# Calculated degree of spin polarisation near the Fermi level, net spin moment per atom and density of states near the Fermi level for crystals of four elements

This entry collects degree of spin polarisation near the Fermi level, net spin moment per atom and density of states near the Fermi level of 10 crystals of four elements, each obtained with vdW-DF-cx in VASP. The crystal structures were relaxed beforehand with PBEsol.

| crystal | structure | degree of spin polarisation (%) | net moment per atom (μB) | DOS within 0.2 eV of the Fermi level (states/eV per atom) |
|---|---|---|---|---|
| Sc2V2CoCu | P4/mmm | 1 | 0.1 | 0.802 |
| MnCoMo2Ge2 | P3m1 | 0 | 0.5 | 0.652 |
| MnFeNi5Pt | P4/mmm | 31 | 1.2 | 0.825 |
| MnCr2CoGe2 | P3m1 | 15 | 0.7 | 0.881 |
| MnFe2CoGe2 | P3m1 | 73 | 0.7 | 0.621 |
| V2CoPtSi4 | Pm | 6 | 0.0 | 0.492 |
| MnCoRu2Ge2 | P3m1 | 71 | 0.7 | 0.474 |
| BaSrRu2O6 | Fm-3m | 6 | 0.3 | 0.587 |
| SrRu2PbO6 | Fm-3m | 13 | 0.3 | 0.530 |
| SrCaRu2O6 | Fm-3m | 8 | 0.3 | 0.529 |

Crystals with a larger net spin moment per atom mostly have a higher degree of spin polarisation near the Fermi level as well, though not without exception. MnCoMo2Ge2 and V2CoPtSi4 go against this tendency: MnCoMo2Ge2 has the larger net spin moment per atom (0.5 μB against 0.0 μB), yet its degree of spin polarisation near the Fermi level is lower (0 % against 6 %).